Table 1 lists the effective electron mass, band gap and effective hole mass of 17 crystals of three elements, calculated at the GLLB-SC level with GPAW. Prior to these calculations, all structures were relaxed with r2SCAN.

| crystal | structure | electron mass (mₑ) | band gap (eV) | hole mass (mₑ) |
|---|---|---|---|---|
| Ga2PbTe4 | Cccm | 0.29 | 1.39 | 0.5 |
| Ga3As2P | Cc | 0.07 | 1.61 | 0.2 |
| Sc3AlN4 | C2/m | 0.38 | 1.65 | 0.5 |
| Cd2PbSe3 | P3m1 | 0.25 | 1.83 | 0.9 |
| Ga2HgSe4 | I-4 | 0.14 | 1.84 | 0.3 |
| Ga2AsP | Cm | 0.09 | 1.87 | 0.2 |
| Mg2TeSe | R-3m | 0.29 | 1.90 | 0.4 |
| MgZn3Se4 | P3m1 | 0.14 | 2.59 | 0.4 |
| Mg5HgS6 | P3m1 | 0.34 | 2.71 | 0.6 |
| Sn2SeS3 | C2 | 0.39 | 3.22 | 0.7 |
| Be4TeSe3 | P-43m | 0.33 | 3.41 | 0.4 |
| Na3SbS4 | I-43m | 1.02 | 3.73 | 1.1 |
| ZnGa2S4 | I-4 | 0.25 | 3.99 | 0.5 |
| Cs2TeCl6 | Fm-3m | 0.80 | 4.19 | 2.6 |
| HfSn3O8 | Cmmm | 0.33 | 4.23 | 2.0 |
| Mg5ZnO6 | P31m | 0.42 | 6.10 | 1.4 |
| AlB2N3 | Cmc2_1 | 0.88 | 7.01 | 0.9 |

Crystals with a larger effective hole mass tend to have a larger band gap as well. For Cd2PbSe3 and Be4TeSe3, the trend does not hold: the effective hole mass is 0.9 mₑ for Cd2PbSe3 and 0.4 mₑ for Be4TeSe3, whereas the band gap is 1.83 eV and 3.41 eV, respectively, so the band gap of Cd2PbSe3 is smaller. Likewise, Ga2PbTe4 shows a larger effective hole mass than Ga2AsP (0.5 mₑ and 0.2 mₑ, respectively) but a band gap that is smaller (1.39 eV against 1.87 eV).